**Band gap, formation energy, density and mean nearest-neighbour distance results for crystals that contain magnesium**

Calculations with HSE06 in VASP 6.6.1 were carried out for 10 crystals that contain magnesium. The table lists the resulting band gap, formation energy, density and mean nearest-neighbour distance.

```
crystal               band gap (eV)  formation energy (eV/atom)  density (g/cm³)  mean nearest-neighbour distance (Å)
MgSnAsP (I2_12_12_1)          1.710                     −0.3891            3.950                               2.5515
MgZn2O3 (P-3m1)               3.662                     −1.9033            5.827                               2.1205
MgGeO3 (Cmcm)                 4.807                     −2.1139            5.314                               1.9246
La2MgTiO6 (R-3)               5.023                     −3.4526            6.144                               2.0467
MgGeBi2 (I-42d)               0.000                      0.0357            6.247                               2.7796
Ca3Mg5C16 (Fmmm)              3.264                      0.2463            2.066                               1.5942
MgNbVO6 (Cm)                  4.143                     −2.6780            4.168                               1.7965
LiMg2GaS4 (I-42m)             4.397                     −1.3403            2.457                               2.3474
MgGeSbAs (P-4)                1.156                     −0.2275            4.397                               2.5654
NaMg2AlSe4 (I-42m)            3.563                     −1.2904            3.261                               2.4915
```

In most cases, the crystals with the larger band gap showed the lower formation energy. The trend did not hold for Ca3Mg5C16 compared with MgGeSbAs. Although Ca3Mg5C16 had the larger band gap (3.264 eV versus 1.156 eV), its formation energy (0.2463 eV/atom) was higher than that of MgGeSbAs (−0.2275 eV/atom).